The table below lists the volume per atom and band gap of 11 crystals that contain silver, all calculated with HISS in the unnamed code.

| crystal | volume per atom (Å³) | band gap (eV) |
|---|---|---|
| GaInAg2TeSe3 (P1) | 27.66 | 1.6 |
| Ni4AgSn2Sb (I4/mmm) | 16.82 | 0.0 |
| AlAg (WC type) | 16.61 | 0.0 |
| MgAg2SnTe3S (Cc) | 30.77 | 1.2 |
| ZnCuAgSnS4 (I-4) | 21.39 | 2.1 |
| Ag3Sn (Pmmn) | 18.97 | 0.0 |
| Mg2GaAgTe4 (I-42m) | 32.02 | 2.6 |
| NiAgO2 (R-3m) | 11.40 | 0.0 |
| In2Ag2TeSe3 (C2) | 29.25 | 1.4 |
| AgInTe2 (I-42d) | 33.74 | 1.4 |
| AgPt3 (Cu3Au type) | 15.41 | 0.0 |

Crystals with a larger band gap tend to have a larger volume per atom as well, though not in every case. An example that goes the other way: the band gap of ZnCuAgSnS4 (2.1 eV) is larger than that of MgAg2SnTe3S (1.2 eV), and still ZnCuAgSnS4 has a smaller volume per atom, 21.39 Å³ compared with 30.77 Å³.